Calculated density of states near the Fermi level, mean nearest-neighbour distance and density for 13 crystals that contain tantalum follow. Method: r2SCAN+rVV10, program: VASP 6.6.1. Mean atomic mass follows directly from composition and needs no calculation.

| crystal | mean atomic mass (u) | DOS within 0.2 eV of the Fermi level (states/eV per atom) | mean nearest-neighbour distance (Å) | density (g/cm³) |
|---|---|---|---|---|
| TaMoS4 (P-6m2) | 67.52 | 0.4 | 2.4375 | 5.948 |
| Ti5TaC4 (P3m1) | 46.83 | 0.3 | 2.1079 | 6.275 |
| Ti4TaC5 (R-3m) | 43.25 | 0.2 | 2.1710 | 6.944 |
| Zr5TaC4 (P3m1) | 68.51 | 0.5 | 2.2474 | 7.413 |
| TaPtTe2S2 (P2/m) | 115.89 | 0.6 | 2.5360 | 7.897 |
| TaMoTe2Se2 (P3m1) | 115.01 | 0.5 | 2.6336 | 7.922 |
| TaTeS (R3m) | 113.54 | 0.9 | 2.5808 | 8.115 |
| TaSe2 (P6_3/mmc) | 112.96 | 0.8 | 2.5977 | 8.331 |
| TaAs2 (I4/mmm) | 110.26 | 0.4 | 2.7612 | 11.059 |
| TiTaRu2 (P4/mmm) | 107.74 | 0.7 | 2.6740 | 11.941 |
| Ta3Sb2 (R-3m) | 157.27 | 0.5 | 2.8641 | 12.399 |
| TaPd3 (I4/mmm) | 125.05 | 0.3 | 2.7503 | 13.731 |
| TaCo (WC type) | 119.94 | 0.9 | 2.6421 | 13.734 |

- TaCo has the highest density, 13.734 g/cm³. TaMoS4 has the lowest, 5.948 g/cm³.
- In most pairs of crystals, the one with the larger mean nearest-neighbour distance also has the higher density.
- Compare TaAs2 and TaCo: mean nearest-neighbour distance is 2.7612 Å and 2.6421 Å, density is 11.059 g/cm³ and 13.734 g/cm³. So TaAs2 has the larger mean nearest-neighbour distance but the lower density.
- Comparing TaMoS4 with Ti4TaC5 gives a further exception. With 2.4375 Å, the mean nearest-neighbour distance of TaMoS4 is larger than the 2.1710 Å of Ti4TaC5, but the density of TaMoS4 is lower: 5.948 g/cm³ versus 6.944 g/cm³.
- With mean nearest-neighbour distance of 2.6336 Å and 2.6421 Å, TaMoTe2Se2 and TaCo are near twins in that respect. In density they differ: 7.922 g/cm³ and 13.734 g/cm³.
- The 3 crystals that contain carbon have a mean density of 6.877 g/cm³. The others average 10.108 g/cm³.